Sheets that contain vanadium and their maximum atomic spin moment and energy above the bulk

This table holds calculated values for 7 sheets that contain vanadium. It gives their maximum atomic spin moment and energy above the bulk. r2SCAN+D3(BJ) in VASP 6.6.1 was used.

| crystal | form | max. spin moment of an atom (μB) | energy above the bulk (J/m²) |
|---|---|---|---|
| VSnSe4 | 2 layers | 1.4 | 0.4 |
| ZrHfV2Se8 | 2 layers | 1.4 | 0.4 |
| VClO | 2 layers | 1.9 | 0.3 |
| VSnSe2S2 | 2 layers | 1.3 | 0.4 |
| VMoO5 | single layer | 1.0 | 0.7 |
| VTe2 | 4 layers | 1.6 | 0.5 |
| VF4 | single layer | 1.0 | 0.2 |

In this table, the maximum atomic spin moment does not follow the energy above the bulk in any clear way. The energy above the bulk is highest for VMoO5 (0.7 J/m²) and lowest for VF4 (0.2 J/m²).